Let me start with what is in the table: 18 crystals of space group P4mm and their maximum zone-centre phonon frequency without LO shift and elastic constant C33, each value from a SevenNet 0.13.0 calculation with SevenNet-0.

```
crystal     max. phonon at Γ, no LO shift (cm⁻¹)  C33 (GPa)
TiTaCr2C2                                  738.1     440.21
Sc2Al3GaN6                                 806.8     371.69
TaAlCoIr                                   308.6     341.77
Mn3Fe3Ni2                                  326.5     340.79
Co3Ni3Ru2                                  248.6     288.90
TiTaCo9Mo                                  229.4     237.35
TaCuW2                                     173.7     233.22
ZrHfNi6B                                   599.3     229.66
Al3CoNiPt                                  323.7     203.73
Fe2Co2NiPt                                 278.3     203.24
Mn2Ni3Pt3                                  244.8     202.54
Al5Ni3CuRh                                 335.2     181.28
ZnCrFeHg                                   193.0     130.98
Mn2Co3Ni3                                  227.8     127.43
ZnCrInFe                                   189.3     108.47
BaHfFe2Si2                                 400.0      67.98
NaSnO3                                     592.9      52.02
Ca2ZrTiO6                                  782.9      48.09
```

- Nothing in the table has a maximum zone-centre phonon frequency without LO shift above that of Sc2Al3GaN6, 806.8 cm⁻¹, or below that of TaCuW2, 173.7 cm⁻¹.
- There is no obvious connection in this table between the maximum zone-centre phonon frequency without LO shift of a crystal and its elastic constant C33.
- Here's one grouping: 3 crystals that contain titanium, with a mean maximum zone-centre phonon frequency without LO shift of 583.5 cm⁻¹, and the others, with a mean of 349.9 cm⁻¹.
- Similar maximum zone-centre phonon frequency without LO shift doesn't mean similar elastic constant C33, as ZrHfNi6B (599.3 cm⁻¹) and NaSnO3 (592.9 cm⁻¹) show with an elastic constant C33 of 229.66 GPa and 52.02 GPa respectively.

These are calculations, so they do not show whether every crystal here can be made. A few exist only on paper.